## Crystals of space group R3 that contain oxygen and their band gaps

For 14 crystals of space group R3 that contain oxygen we calculated the band gaps with r2SCAN in VASP, and the table collects those values. Just so it's clear, the relaxation of the structures was done earlier, with PBEsol. Keep in mind that the mean atomic mass comes from the formula, not from the calculations.

```json
[
  {"crystal": "AlBi3O6", "mean atomic mass (u)": 75.0, "band gap (eV)": 2.55},
  {"crystal": "AlFeBi2O6", "mean atomic mass (u)": 59.7, "band gap (eV)": 1.74},
  {"crystal": "HfZn2SnO6", "mean atomic mass (u)": 52.4, "band gap (eV)": 3.34},
  {"crystal": "ZnCdSn2O6", "mean atomic mass (u)": 51.1, "band gap (eV)": 1.89},
  {"crystal": "CdCuSn2O6", "mean atomic mass (u)": 50.9, "band gap (eV)": 0.00},
  {"crystal": "YGa2InO6", "mean atomic mass (u)": 43.9, "band gap (eV)": 3.07},
  {"crystal": "MgZn4CdO6", "mean atomic mass (u)": 41.2, "band gap (eV)": 1.36},
  {"crystal": "Ti2FeRuO6", "mean atomic mass (u)": 34.9, "band gap (eV)": 0.85},
  {"crystal": "Al2FeRuO6", "mean atomic mass (u)": 30.7, "band gap (eV)": 0.00},
  {"crystal": "TiV3O6", "mean atomic mass (u)": 29.7, "band gap (eV)": 0.00},
  {"crystal": "MgTi2NiO6", "mean atomic mass (u)": 27.5, "band gap (eV)": 2.46},
  {"crystal": "Li7HfO6", "mean atomic mass (u)": 23.1, "band gap (eV)": 0.00},
  {"crystal": "Li7ZrO6", "mean atomic mass (u)": 16.8, "band gap (eV)": 0.00},
  {"crystal": "Li7TiO6", "mean atomic mass (u)": 13.7, "band gap (eV)": 0.00}
]
```

There's a tendency here. Where the mean atomic mass is higher, the band gap is usually larger as well. Against the trend, CdCuSn2O6 has a higher mean atomic mass than MgTi2NiO6, 50.9 u against 27.5 u, and a band gap that is smaller, 0.00 eV against 2.46 eV. Averaged over the 3 crystals that contain lithium, the band gap is 0.00 eV, while the others come to 1.57 eV. For ZnCdSn2O6 and CdCuSn2O6 the mean atomic mass hardly differs (51.1 u and 50.9 u), while the band gap clearly does (1.89 eV and 0.00 eV).